## Computed shear modulus, effective electron mass and transverse speed of sound for a set of crystals that contain sulfur

The table below lists the shear modulus, effective electron mass and transverse speed of sound of 9 crystals that contain sulfur, calculated with PBEsol in VASP.

```
crystal       structure  shear modulus (GPa)  electron mass (mₑ)  transverse speed of sound (km/s)
Ba4Te3S           Pm-3m                19.32                 0.4                               2.0
GaAsS4              I-4                13.80                 0.7                               2.1
LiAgS      half-Heusler                22.76                 0.1                               2.2
Zn4Te2SeS          Amm2                26.89                 0.1                               2.2
Mg3Se2S           I-4m2                15.99                 0.2                               2.3
Zn3CdS4            P3m1                27.68                 0.2                               2.5
Ga2CuPSeS        C222_1                38.59                 0.1                               2.8
SrMgS2             R-3m                36.23                 0.4                               3.3
BeS         zinc blende                66.08                 0.4                               5.2
```

At 66.08 GPa, the shear modulus of BeS is the highest in the set. At the other end, GaAsS4 has a shear modulus of 13.80 GPa. As a rule, though not in every case, the shear modulus is higher where the transverse speed of sound is higher. For Mg3Se2S and LiAgS the pattern is reversed: Mg3Se2S has the higher transverse speed of sound (2.3 km/s vs 2.2 km/s) but the lower shear modulus (15.99 GPa vs 22.76 GPa).